**Poisson's ratio, minimum direct gap and elastic constant C12 computed for crystals that contain phosphorus**

Calculated values of Poisson's ratio, minimum direct gap and elastic constant C12 for 8 crystals that contain phosphorus follow. Method: PBEsol+D3, program: SIESTA 5.4.2.

| crystal | structure | Poisson's ratio | minimum direct gap (eV) | C12 (GPa) |
|---|---|---|---|---|
| BP | zinc blende | 0.1307 | 3.4 | 77 |
| MgBe2P2 | P-3m1 | 0.2445 | 2.7 | 57 |
| SiBPN4 | R3 | 0.3278 | 4.4 | 111 |
| AlTlAsP | R3m | 0.2953 | 0.3 | 45 |
| AgBiPCl | R3m | 0.3784 | 1.3 | 47 |
| Al3SbAsP | P3m1 | 0.2753 | 0.7 | 43 |
| GaP | zinc blende | 0.2483 | 2.0 | 59 |
| P2Te2Se | R-3m | 0.2326 | 0.4 | 29 |

SiBPN4 has the highest elastic constant C12 in the table, 111 GPa, and P2Te2Se the lowest, 29 GPa. A larger minimum direct gap tends to go with a higher elastic constant C12 in this set. MgBe2P2 and GaP go against this: MgBe2P2 has the larger minimum direct gap (2.7 eV against 2.0 eV), yet its elastic constant C12 is lower, 57 GPa against 59 GPa.